## Crystals that contain zirconium: minimum direct gaps

PW91 calculations in VASP gave the minimum direct gaps listed here for 8 crystals that contain zirconium. Structures: relaxed with r2SCAN before these calculations. The column of mean atomic mass is taken from the formula alone.

```
crystal     structure  mean atomic mass (u)  minimum direct gap (eV)
Ba3ZrSn2O9     P4/mmm                  59.0                    1.907
Ba3ZrTi2O9       P4mm                  49.5                    2.001
SrZr2SnO6      P4/mmm                  48.5                    2.926
SrZr2PbO6      P4/mmm                  57.3                    3.169
BaSrZr2O6      P4/mmm                  50.3                    3.531
Ba3ZrHf2O9     P4/mmm                  66.9                    3.541
SrCaZr2O6      P4/mmm                  40.6                    3.641
ZrHf2O6         P-3m1                  60.5                    3.722
```

Of all entries, ZrHf2O6 has the largest minimum direct gap, at 3.722 eV, while Ba3ZrSn2O9 has the smallest, at 1.907 eV. In this table, minimum direct gap and mean atomic mass show no clear relation. For the 4 crystals that contain barium, the minimum direct gap averages 2.745 eV. For the others it averages 3.365 eV.